## Calculated static permittivity and mean nearest-neighbour distance of crystals that contain fluorine

Using Quantum ESPRESSO 7.5 with PBE+D3(BJ), we computed the static permittivity and mean nearest-neighbour distance of 11 crystals that contain fluorine, and the table reports the results. The mean atomic mass needs no calculation, since it follows from the chemical formula alone.

```
crystal	structure	static relative permittivity	mean atomic mass (u)	mean nearest-neighbour distance (Å)
CsF	rock salt	9.7	76.0	3.022
BiTeF	P6_3mc	31.4	118.5	2.705
CaF2	fluorite	8.1	26.0	2.367
CdF2	fluorite	8.8	50.1	2.361
NaF	rock salt	4.9	21.0	2.323
MgF2	CdI2 type	4.2	20.8	2.020
SnF4	I4/mmm	8.5	38.9	1.970
LiAsNF	R3m	9.7	28.7	1.893
AlOF	Pmmn	6.3	20.7	1.856
AlF3	ReO3 type	4.8	21.0	1.809
MgB2F8	P-3m1	3.6	18.0	1.457
```

Of all entries, BiTeF shows the highest static permittivity and MgB2F8 the lowest, at 31.4 and 3.6 respectively. In general, the static permittivity is higher where the mean atomic mass is higher, with some exceptions. Compared with AlOF, AlF3 has a higher mean atomic mass (21.0 u versus 20.7 u) but a static permittivity that is lower (4.8 versus 6.3), contrary to the general tendency.